Here are 7 crystals that contain palladium. The density of states near the Fermi level and volume per atom in each row come from r2SCAN+SOC calculations run in the unnamed code.

```
crystal     structure  DOS within 0.2 eV of the Fermi level (states/eV per atom)  volume per atom (Å³)
PdRu            P-3m1                                                       1.27                  14.2
CuAuPd4Sn2       Pmmm                                                       0.55                  16.1
TiPd2Sn       Heusler                                                       0.58                  16.5
ScPd2Sn       Heusler                                                       0.45                  17.5
YPd2Ge2        I4/mmm                                                       0.48                  18.2
LuPd2Sn       Heusler                                                       0.41                  18.5
PdTe        NiAs type                                                       0.49                  21.8
```

Crystals with a larger volume per atom mostly have a lower density of states near the Fermi level. Compare PdTe and ScPd2Sn. The volume per atom of PdTe is larger, 21.8 Å³ against 17.5 Å³, but its density of states near the Fermi level is higher: 0.49 states/eV per atom against 0.45 states/eV per atom. The volume per atom ranges from 14.2 Å³ for PdRu up to 21.8 Å³ for PdTe.